Fermi velocities of crystals that contain silicon

For 12 crystals that contain silicon, the Fermi velocities were calculated with PBE using VASP 6.6.1, and the results are given below. Unlike the other columns, the mean atomic mass follows directly from each formula.

```
crystal	mean Fermi velocity (×10⁵ m/s)	mean atomic mass (u)
VSi2B (R3m)	4.627	29.5
ZnSiP2 (P3m1)	3.378	38.9
SiGe (P2/c)	10.660	50.4
VSiGe (I4mm)	4.767	50.6
ZrNiSi2 (P4/mmm)	4.720	51.5
TaSiC2 (R3m)	3.644	58.3
YSi (CsCl type)	4.393	58.5
ZrSi (rock salt)	4.397	59.7
TaAlSiC (R3m)	6.362	62.0
TaNbSiC (P4/mmm)	5.984	78.5
MnPtSi (half-Heusler)	5.040	92.7
Ta2Si (CdI2 type)	4.598	130.0
```

The highest Fermi velocity in the table belongs to SiGe, at 10.660 ×10⁵ m/s, and the lowest to ZnSiP2, at 3.378 ×10⁵ m/s. Within this table, the Fermi velocity does not follow the mean atomic mass in any clear way. The mean atomic mass hardly differs between SiGe (50.4 u) and VSiGe (50.6 u), while the Fermi velocity does: 10.660 ×10⁵ m/s against 4.767 ×10⁵ m/s.